**Gap between filled and empty levels and defect formation energy for a set of point defects in crystals that contain chlorine**

We calculated the gap between filled and empty levels and defect formation energy of 9 point defects in crystals that contain chlorine. The method was PBE+D3(BJ), and the program was GPAW. The results fill the table below.

| crystal | crystal structure | defect | gap between filled and empty levels (eV) | defect formation energy (eV) |
|---|---|---|---|---|
| ZrPCl | P3m1 | Zr interstitial, +0.8% biaxial strain in the (0001) plane, cell of 28 atoms | 0.000 | −0.7 |
| Ti2BrN2Cl | R3m | N-on-Cl antisite, cell of 24 atoms | 0.113 | 5.4 |
| Hf2BrN2Cl | R3m | Br vacancy, cell of 23 atoms | 0.000 | 3.6 |
| Al2Se2BrCl | Pmm2 | Li interstitial, −1.2% biaxial strain in the (001) plane, cell of 25 atoms | 0.000 | −0.5 |
| GaTeCl | Pnnm | Te interstitial, cell of 25 atoms | 1.367 | 1.7 |
| ZrNCl | R-3m | H interstitial, cell of 25 atoms | 0.000 | 1.3 |
| TiAsCl | P3m1 | Ti vacancy, +1% biaxial strain in the (0001) plane, cell of 26 atoms | 0.141 | 2.9 |
| MgZnCl4 | P2/m | Mg-on-Zn antisite, cell of 24 atoms | 4.567 | −2.4 |
| AlCl3 | C2/m | Cl vacancy (site 1 of 2), −1.5% biaxial strain in the (001) plane, cell of 31 atoms | 1.156 | 1.8 |

The defect formation energy and the gap between filled and empty levels show no clear link in this table.

These are neutral defects. The energies count atoms as coming from, or going to, the pure elements.